Runs in MACE with MACE-MPA-0 gave the elastic constant C13 and mean nearest-neighbour distance of the 14 crystals of space group P4mm listed in the table. The mean atomic mass in the table was not calculated in these runs. It follows from the formula.

```
crystal,C13 (GPa),mean atomic mass (u),mean nearest-neighbour distance (Å)
Hf2ZnPt,119,154.36,2.80
Ni2PdPt,176,104.72,2.55
CaNbNO2,83,35.80,2.03
AlCoCuRu,161,62.63,2.51
Ga2Fe3Co3Ni2,151,60.12,2.47
WSiGe,118,94.85,2.62
InCu9SnSb,87,77.27,2.73
HfNbCr2N2,159,67.23,2.06
TiVCN,121,31.21,2.07
Ta3V3N4,169,75.17,2.08
FeBiSO2,80,65.78,2.15
BaPd2SbP,42,100.58,2.72
Al2CuRu,103,54.64,2.57
EuSnCl2O2,27,62.26,2.47
```

Of the crystals in the table, Ni2PdPt had the highest elastic constant C13 (176 GPa) and EuSnCl2O2 the lowest elastic constant C13 (27 GPa). No clear relation between the elastic constant C13 and the mean nearest-neighbour distance was seen in this table.

Calculations like these do not tell whether a crystal can be made. Some of the crystals listed exist only on paper.